Calculations with EAM in LAMMPS provided the surface energy and mean nearest-neighbour distance of the 8 films with (0001) faces collected in the following table.

| crystal | crystal structure | film | surface energy (J/m²) | mean nearest-neighbour distance (Å) |
|---|---|---|---|---|
| Ru(0001) | hcp | 17.2 Å | 3.03 | 2.6559 |
| Co(0001) | hcp | 18.1 Å | 2.31 | 2.4785 |
| Re(0001) | P6_3/mmc | 4.5 Å | 2.22 | 2.6807 |
| Fe2Ni(0001) | P-3m1 | 4.9 Å | 1.88 | 2.3982 |
| Zr(0001) | hcp | 7.7 Å | 1.53 | 3.1419 |
| Pd2Pt(0001) | P-3m1 | 20.2 Å | 1.23 | 2.7376 |
| Ag(0001) | hcp | 4.8 Å | 0.61 | 2.8430 |
| Mg(0001) | R-3m | 13.1 Å | 0.35 | 3.1484 |

In general, the mean nearest-neighbour distance tends to be smaller where the surface energy is higher. One deviation concerns Ru(0001) and Fe2Ni(0001). The surface energy is higher for Ru(0001), at 3.03 J/m² against 1.88 J/m², but the mean nearest-neighbour distance of Ru(0001), 2.6559 Å, is larger than that of Fe2Ni(0001), 2.3982 Å. The highest surface energy in the table belongs to Ru(0001), with 3.03 J/m². The lowest surface energy is that of Mg(0001), with 0.35 J/m².